# Table of longitudinal speed of sound and Grüneisen parameter for crystals of space group P-4m2

Calculated with PET-OMAD-S in UPET 0.3.1, the longitudinal speed of sound and Grüneisen parameter of 6 crystals of space group P-4m2 are collected in the table below.

| crystal | longitudinal speed of sound (km/s) | Grüneisen parameter at 300 K |
|---|---|---|
| YScPt2Sb2 | 4.354 | 1.9 |
| LuYNi2Sb2 | 4.520 | 1.8 |
| Li2MgZnAs2 | 5.150 | 1.4 |
| MgZnS2 | 5.588 | 0.6 |
| Nb2Fe2SbAs | 5.697 | 1.6 |
| Si7C | 8.554 | 0.3 |

The table shows a tendency for a higher longitudinal speed of sound to go along with a smaller Grüneisen parameter. Nb2Fe2SbAs and Li2MgZnAs2 go against this tendency. The longitudinal speed of sound of Nb2Fe2SbAs is higher (5.697 km/s against 5.150 km/s), but its Grüneisen parameter is larger (1.6 against 1.4). With almost equal longitudinal speed of sound (5.588 km/s for MgZnS2, 5.697 km/s for Nb2Fe2SbAs), the two still differ clearly in Grüneisen parameter: 0.6 and 1.6.